**Table of distance to the site's neighbours and density of states near the Fermi level for point defects in crystals that contain nitrogen**

The table below lists the distance to the site's neighbours and density of states near the Fermi level of 17 point defects in crystals that contain nitrogen, all calculated with r2SCAN in VASP.

| crystal | crystal structure | defect | mean distance to neighbours (Å) | DOS within 0.4 eV of the Fermi level (states/eV per atom) |
|---|---|---|---|---|
| MoN | P6_3/mmc | F-doped, cell of 32 atoms | 2.3762 | 0.438 |
| Ti3Mo3C2N4 | P3m1 | 25% O | 2.1835 | 0.491 |
| TaNbCN | P3m1 | B-doped, cell of 36 atoms | 2.2610 | 0.525 |
| GaIn5As3N3 | P31m | 20% Ge | 2.5058 | 0.203 |
| Nb2N | CdI2 type | W-doped, cell of 27 atoms | 2.1706 | 0.467 |
| Zr5HfN6 | C2/m | 8.33% C | 2.2751 | 0.306 |
| HfTiCN | I-4m2 | V-doped, cell of 32 atoms | 2.2269 | 0.290 |
| B4AsN3 | Pmm2 | Zn-doped, cell of 32 atoms | 1.9117 | 0.034 |
| ZrN | rock salt | Sb-doped, cell of 32 atoms | 2.3174 | 0.304 |
| TaNb2CN2 | P3m1 | W-doped, cell of 24 atoms | 2.1884 | 0.294 |
| Zr2Ti2CN3 | R-3m | F-doped, cell of 32 atoms | 2.3879 | 0.325 |
| Ta3Nb2N5 | Amm2 | 10% S | 2.3470 | 0.132 |
| TaWN2 | P-6m2 | 12.5% O | 2.2903 | 0.356 |
| Zr3Hf2TaN6 | P3m1 | 16.7% Nb | 2.2479 | 0.306 |
| InN | rock salt | 25% V | 2.2873 | 0.349 |
| AlGaPN | Pmm2 | 25% O | 2.2301 | 0.111 |
| YSc2N3 | P-3m1 | Al-doped, cell of 24 atoms | 2.2231 | 0.012 |

B-doped TaNbCN has the highest density of states near the Fermi level in the table at 0.525 states/eV per atom, and Al-doped YSc2N3 the lowest at 0.012 states/eV per atom. Distance to the site's neighbours and density of states near the Fermi level don't follow each other in any obvious way here.

The distance to the site's neighbours hardly differs between B-doped TaNbCN (2.2610 Å) and Zr3Hf2TaN6 with 16.7% Nb (2.2479 Å), yet the density of states near the Fermi level does: 0.525 states/eV per atom against 0.306 states/eV per atom. Splitting the table: 5 crystals contain carbon, and their mean density of states near the Fermi level is 0.385 states/eV per atom, against 0.252 states/eV per atom for the remaining ones.